### Density of states near the Fermi level and work function in a set of films with (311) faces

Here are density of states near the Fermi level and work function for 7 films with (311) faces. Every value was calculated with PBE, using VASP. Before these runs, all structures were relaxed with PBEsol.

```json
[
  {"crystal": "Sr(311)", "crystal structure": "–", "film": "8 Å, Sr at the surface", "DOS within 0.2 eV of the Fermi level (states/eV per atom)": 1.501, "work function (eV)": 2.5},
  {"crystal": "Rh4Ru(311)", "crystal structure": "–", "film": "11 Å, Ru at the surface", "DOS within 0.2 eV of the Fermi level (states/eV per atom)": 1.553, "work function (eV)": 4.7},
  {"crystal": "Cu(311)", "crystal structure": "fcc", "film": "9.7 Å", "DOS within 0.2 eV of the Fermi level (states/eV per atom)": 0.320, "work function (eV)": 4.5},
  {"crystal": "Rh(311)", "crystal structure": "fcc", "film": "17.1 Å", "DOS within 0.2 eV of the Fermi level (states/eV per atom)": 1.476, "work function (eV)": 4.8},
  {"crystal": "Al2Pt(311)", "crystal structure": "antifluorite", "film": "10.7 Å", "DOS within 0.2 eV of the Fermi level (states/eV per atom)": 0.470, "work function (eV)": 4.4},
  {"crystal": "PtRh4(311)", "crystal structure": "–", "film": "11 Å, Pt at the surface", "DOS within 0.2 eV of the Fermi level (states/eV per atom)": 1.374, "work function (eV)": 5.3},
  {"crystal": "Cs2Sr9(311)", "crystal structure": "–", "film": "8 Å, Cs at the surface", "DOS within 0.2 eV of the Fermi level (states/eV per atom)": 1.346, "work function (eV)": 2.1}
]
```

The highest density of states near the Fermi level in the table belongs to Rh4Ru(311) at 1.553 states/eV per atom, and the lowest to Cu(311) at 0.320 states/eV per atom. No clear trend links density of states near the Fermi level to work function in this set. If you take the 3 crystals that contain rhodium, their density of states near the Fermi level averages 1.468 states/eV per atom, while the rest come to 0.909 states/eV per atom. Sr(311) and Rh(311) have nearly the same density of states near the Fermi level (1.501 states/eV per atom and 1.476 states/eV per atom), yet their work function differs clearly, 2.5 eV against 4.8 eV.